This table gives calculated values of bulk modulus and mean nearest-neighbour distance for 11 crystals of three elements. The calculations were done with PET-OMat-S in UPET. Bear in mind that the mean atomic mass needs no calculation of this kind, since it comes straight from the formula.

| crystal | structure | mean atomic mass (u) | bulk modulus (GPa) | mean nearest-neighbour distance (Å) |
|---|---|---|---|---|
| LiCdSb | P6_3mc | 80.4 | 27 | 2.893 |
| WMo3N4 | P-3m1 | 66.0 | 359 | 2.170 |
| LiCeBi | half-Heusler | 118.7 | 47 | 2.979 |
| SrZrO3 | cubic perovskite | 45.4 | 152 | 2.260 |
| W2SO9 | Cmmm | 45.3 | 160 | 1.789 |
| Hf2TaSi2 | P4/mbm | 118.8 | 166 | 2.577 |
| Mn2PI | P-6m2 | 66.9 | 19 | 2.578 |
| SiGe4Sn | Imm2 | 72.9 | 54 | 2.513 |
| NiIrSi | P6_3/mmc | 93.0 | 248 | 2.409 |
| AlCu2W | P4/mmm | 84.5 | 172 | 2.573 |
| Nb3CrN4 | R-3m | 48.3 | 274 | 2.162 |

Of the crystals in the table, WMo3N4 has the highest bulk modulus, at 359 GPa, and Mn2PI has the lowest, at 19 GPa. In most cases, a crystal whose mean nearest-neighbour distance is larger has a lower bulk modulus. Compared with W2SO9, NiIrSi has the larger mean nearest-neighbour distance (2.409 Å against 1.789 Å), yet its bulk modulus of 248 GPa is higher than the 160 GPa of W2SO9. Comparing AlCu2W with SrZrO3 gives another counter-example. Of the two, AlCu2W has the larger mean nearest-neighbour distance, 2.573 Å rather than 2.260 Å, and yet the bulk modulus of AlCu2W, 172 GPa, is higher than the 152 GPa found for SrZrO3.